Calculated elastic constant C44, Debye temperature and maximum zone-centre phonon frequency without LO shift of crystals that contain barium

For 14 crystals that contain barium we have calculated the elastic constant C44, Debye temperature and maximum zone-centre phonon frequency without LO shift with PBEsol, using VASP, and the results are collected in the following table. One column stands apart: the mean atomic mass is fixed by the formula and is not a result of the calculations.

```
crystal,structure,mean atomic mass (u),C44 (GPa),elastic Debye temperature (K),"max. phonon at Γ, no LO shift (cm⁻¹)"
BaCuAs,P-6m2,92,32,276,192
BaNaP,P-62m,64,28,273,208
BaPdAs,P-6m2,106,25,221,211
BaMg2P2,P-3m1,50,46,388,302
BaFe2As2,I4/mmm,80,52,322,324
BaLiBi,P-6m2,118,15,188,334
BaLiAs,P-6m2,73,18,256,358
BaLiTeF,P4/nmm,73,30,243,368
BaSi2,CdI2 type,64,54,342,416
BaBe2As2,I4/mmm,61,39,345,510
Ba2CuClO2,R-3m,68,14,211,645
Ba2TiTaO6,Fm-3m,60,104,526,735
BaCaHf2O6,Fm-3m,63,86,515,857
BaCaC2O6,R-3m,30,10,336,1459
```

As a broad tendency, the crystals with the higher Debye temperature are also those with the higher elastic constant C44, but the tendency admits exceptions. Exceptions exist, and BaCaC2O6 and BaLiTeF provide one. Although BaCaC2O6 has the higher Debye temperature of the two, 336 K against 243 K, its elastic constant C44 of 10 GPa is lower than that of BaLiTeF, 30 GPa.